Shown below are 16 crystals that contain tin with their volume per atom and density of states near the Fermi level. All values were calculated with r2SCAN using VASP.

| crystal | volume per atom (Å³) | DOS within 0.2 eV of the Fermi level (states/eV per atom) |
|---|---|---|
| SiSnC2 (R3m) | 13.666 | 0.060 |
| LiCdAuSn (F-43m) | 19.211 | 0.225 |
| NiCu5Sn2 (Amm2) | 13.782 | 0.380 |
| Li3Ag3Sn2 (R3m) | 17.774 | 0.243 |
| SiSn2Pb5 (P3m1) | 37.128 | 0.249 |
| In3CuAg2Sn2 (Pm) | 22.265 | 0.403 |
| Fe2CoSn (F-43m) | 13.326 | 0.827 |
| CoNiAu2Sn4 (P2/m) | 19.426 | 0.451 |
| HfAg5Sn2 (Pmm2) | 19.451 | 0.379 |
| InAu4Sn2Sb (I4/mmm) | 23.032 | 0.410 |
| Ag5PdSn2 (Pmm2) | 18.275 | 0.276 |
| CoAuSn8 (C222) | 23.610 | 0.352 |
| SrNb2SnO6 (P4/mmm) | 13.202 | 0.339 |
| CdHg2SnTe4 (Pmmm) | 29.092 | 0.309 |
| SiSn (NiAs type) | 22.501 | 0.481 |
| IrSn4 (Ccce) | 23.236 | 0.368 |

There is no obvious connection here between the density of states near the Fermi level and the volume per atom.